### Calculated maximum gap near the Fermi level and change in volume per atom for point defects in crystals that contain mercury

Here are 7 point defects in crystals that contain mercury. The maximum gap near the Fermi level and change in volume per atom in each row come from HSE06 calculations run in VASP.

```
crystal        crystal structure                                           defect  max. gap near the Fermi level (eV)  change in volume (%)
MgHgTe2                    I-42d                       As-doped, cell of 40 atoms                                1.51                -1.127
Ag2HgSiTe2Se2                 C2                       Cu-doped, cell of 32 atoms                                0.85                -2.149
Cu2HgSiTe4                 I-42m                       Ga-doped, cell of 40 atoms                                0.61                -0.053
ZnHgSeS                       Cm  25% Au, −3% biaxial strain in the (10-10) plane                                0.47                 1.414
CuAgHgGeTe4                  I-4                       Cd-doped, cell of 40 atoms                                0.46                 0.315
HgP2                    P6_3/mmc                                         12.5% Ag                                0.24                 3.835
HgS                  zinc blende                                         12.5% Pb                                0.21                 4.752
```

Crystals with a larger change in volume per atom mostly have a smaller maximum gap near the Fermi level. As-doped MgHgTe2 and Cu-doped Ag2HgSiTe2Se2 go against this. As-doped MgHgTe2 has the larger change in volume per atom, -1.127 % to -2.149 %, while its maximum gap near the Fermi level of 1.51 eV is larger than the 0.85 eV of Cu-doped Ag2HgSiTe2Se2. The maximum gap near the Fermi level ranges from 0.21 eV for HgS with 12.5% Pb up to 1.51 eV for As-doped MgHgTe2. Split the table: 4 crystals contain tellurium. Their mean maximum gap near the Fermi level is 0.86 eV, against 0.31 eV for the rest.